Band gap, density and formation energy of crystals that contain magnesium

The rows hold 12 crystals that contain magnesium. Their band gap, density and formation energy are calculated values, obtained with PBEsol in VASP. PBEsol usually gives band gaps below the measured values.

```json
[
  {"crystal": "Mg2Cd (Cmcm)", "band gap (eV)": 0.00, "density (g/cm³)": 4.3, "formation energy (eV/atom)": -0.090},
  {"crystal": "MgAg2 (P6_3/mmc)", "band gap (eV)": 0.00, "density (g/cm³)": 7.1, "formation energy (eV/atom)": -0.101},
  {"crystal": "Mg3BiAs2P (P-6m2)", "band gap (eV)": 0.00, "density (g/cm³)": 3.8, "formation energy (eV/atom)": -0.147},
  {"crystal": "Mg2CdAsP (P-4m2)", "band gap (eV)": 0.00, "density (g/cm³)": 4.4, "formation energy (eV/atom)": -0.363},
  {"crystal": "LuYMgGe2 (Cmmm)", "band gap (eV)": 0.00, "density (g/cm³)": 6.8, "formation energy (eV/atom)": -0.807},
  {"crystal": "Mg4TeSeS2 (Imma)", "band gap (eV)": 0.74, "density (g/cm³)": 3.8, "formation energy (eV/atom)": -1.201},
  {"crystal": "MgInBr3 (Pnma)", "band gap (eV)": 1.67, "density (g/cm³)": 4.5, "formation energy (eV/atom)": -1.279},
  {"crystal": "MgCdCuO3 (Cm)", "band gap (eV)": 0.00, "density (g/cm³)": 5.3, "formation energy (eV/atom)": -1.340},
  {"crystal": "CaMgZnO3 (P3m1)", "band gap (eV)": 1.79, "density (g/cm³)": 3.6, "formation energy (eV/atom)": -2.275},
  {"crystal": "MgTiO3 (cubic perovskite)", "band gap (eV)": 1.65, "density (g/cm³)": 3.6, "formation energy (eV/atom)": -2.630},
  {"crystal": "MgCdF4 (Cmmm)", "band gap (eV)": 4.06, "density (g/cm³)": 4.5, "formation energy (eV/atom)": -2.828},
  {"crystal": "MgHf2O5 (Cmcm)", "band gap (eV)": 4.84, "density (g/cm³)": 7.3, "formation energy (eV/atom)": -3.427}
]
```

Band gap and density show no clear relation in this table.